### Calculated effective hole mass and effective electron mass of crystals of three elements

For 10 crystals of three elements, the effective hole mass and effective electron mass were calculated with HSE06, using VASP, and the results are collected in the following table. The calculations were performed on structures previously relaxed with r2SCAN+rVV10. The mean atomic mass is included for reference. It is fixed by the formula and does not come from the calculations.

| crystal | hole mass (mₑ) | mean atomic mass (u) | electron mass (mₑ) |
|---|---|---|---|
| SnPb3O6 (R3) | 1.12 | 83.63 | 0.8 |
| Ge4TeSe3 (P2_1/m) | 0.43 | 81.88 | 0.3 |
| Sr3PbO4 (I4mm) | 0.39 | 66.76 | 0.6 |
| NiPtO4 (P-3m1) | 1.88 | 52.96 | 1.1 |
| Ge3SnO6 (R3) | 0.77 | 43.26 | 1.3 |
| Ga5BN6 (P-62m) | 1.73 | 36.96 | 0.3 |
| Ga2BN3 (Amm2) | 2.64 | 32.05 | 0.4 |
| Si3SnO6 (R3) | 0.49 | 29.90 | 1.3 |
| GaB2N3 (Amm2) | 1.91 | 22.23 | 0.5 |
| B4P3N (Imm2) | 0.34 | 18.77 | 0.4 |

A mean effective electron mass of 1.0 mₑ is obtained for the 5 crystals that contain oxygen, and one of 0.4 mₑ for the rest. If the crystals are sorted by effective electron mass, the values of mean atomic mass show no recognisable trend.